Calculated values of Poisson's ratio, elastic constant C13 and formation energy are given below for 13 crystals that contain niobium. All calculations used PBE and were run in CP2K.

| crystal | structure | Poisson's ratio | C13 (GPa) | formation energy (eV/atom) |
|---|---|---|---|---|
| NbTe4 | P4/mcc | 0.25 | 11.0 | -0.292 |
| NaLiTaNbO6 | R3 | 0.25 | 41.5 | -2.621 |
| LiNbO3 | R3c | 0.27 | 53.5 | -2.557 |
| TiNbPC | P4/mmm | 0.24 | 68.8 | -0.584 |
| YNbGe2O8 | I-4 | 0.33 | 112.1 | -2.259 |
| Nb3V3As2 | R32 | 0.29 | 125.9 | -0.354 |
| TaNbCN | P4/mmm | 0.26 | 137.3 | -0.845 |
| NbSiC2 | P-4m2 | 0.37 | 141.8 | 0.221 |
| NbMo2 | I4/mmm | 0.31 | 142.4 | -0.108 |
| NbCuO3 | R-3c | 0.39 | 154.6 | -1.834 |
| NbO2 | rutile | 0.31 | 166.7 | -2.462 |
| TiNbRu2 | P4/mmm | 0.34 | 181.7 | -0.476 |
| NbRe2 | I4/mmm | 0.31 | 212.9 | 0.006 |

Crystals whose elastic constant C13 is higher mostly show a higher Poisson's ratio as well. This does not hold for every pair. NbRe2 has the higher elastic constant C13 (212.9 GPa against 141.8 GPa for NbSiC2), yet its Poisson's ratio is lower: 0.31 against 0.37.